Calculated densities of crystals of space group P6/mmm

This table holds calculated densities of 16 crystals of space group P6/mmm. Method: LDA, program: VASP 6.6.1. Mean atomic mass is fixed by the formula, so it is not a result of these calculations.

```
crystal  density (g/cm³)  mean atomic mass (u)
ScB2                 3.8                  22.2
Mg                   1.9                  24.3
P                    3.8                  31.0
Li2Pd                5.2                  40.1
YSi2                 4.4                  48.4
Na2Ag                4.0                  51.3
YbSi2                7.2                  76.4
SiTe                 5.6                  77.8
Se                   6.7                  79.0
Pd                  12.2                 106.4
Cd                   9.0                 112.4
In2Bi                9.0                 146.2
Hf                  14.4                 178.5
W                   19.2                 183.8
Os                  22.4                 190.2
Bi                  11.7                 209.0
```

Os has the highest density in the table, 22.4 g/cm³, and Mg the lowest, 1.9 g/cm³. The density and the mean atomic mass tend to rise together: a higher density mostly comes with a higher mean atomic mass. The trend fails for Li2Pd against Na2Ag. Density: 5.2 g/cm³ and 4.0 g/cm³. Mean atomic mass: 40.1 u and 51.3 u. So Li2Pd has the higher density, yet its mean atomic mass is lower. Although the atoms of Na2Ag are heavier than those of Li2Pd, Na2Ag is less dense. The reason is volume per atom: 21.1 Å³ for Na2Ag, 12.9 Å³ for Li2Pd.

LDA tends to underestimate volumes slightly, so the densities here are likely slightly too high.